Given: the density, Debye temperature and volume per atom of 9 crystals that contain silicon, as calculated with r2SCAN+D3(BJ)-ATM in the unnamed code. The mean atomic mass needs no calculation of the crystal. The formula gives it.

<table>
<tr><th>crystal</th><th>density (g/cm³)</th><th>elastic Debye temperature (K)</th><th>volume per atom (Å³)</th><th>mean atomic mass (u)</th></tr>
<tr><td>SnSiO4 (F-43m)</td><td>2.6</td><td>363</td><td>22.1</td><td>35</td></tr>
<tr><td>SiSn (rock salt)</td><td>5.6</td><td>270</td><td>21.8</td><td>73</td></tr>
<tr><td>TiSiO4 (F-43m)</td><td>1.9</td><td>468</td><td>20.4</td><td>23</td></tr>
<tr><td>LaTaSiGeO8 (I-4m2)</td><td>6.3</td><td>512</td><td>12.1</td><td>46</td></tr>
<tr><td>LaTaSi2O8 (I-4m2)</td><td>5.9</td><td>518</td><td>11.7</td><td>42</td></tr>
<tr><td>ZrSi3O8 (P2/m)</td><td>4.7</td><td>962</td><td>8.9</td><td>25</td></tr>
<tr><td>HfSi3O8 (P2/m)</td><td>6.1</td><td>863</td><td>8.9</td><td>33</td></tr>
<tr><td>Si3SnO8 (Immm)</td><td>5.2</td><td>898</td><td>8.8</td><td>28</td></tr>
<tr><td>SiO2 (rutile)</td><td>4.3</td><td>1214</td><td>7.8</td><td>20</td></tr>
</table>

Crystals with a larger volume per atom mostly have a lower Debye temperature. An exception: SnSiO4 has a larger volume per atom than SiSn (22.1 Å³ against 21.8 Å³), and still its Debye temperature of 363 K is higher than that of SiSn, 270 K. At 1214 K, the Debye temperature of SiO2 is the highest. At 270 K, that of SiSn is the lowest.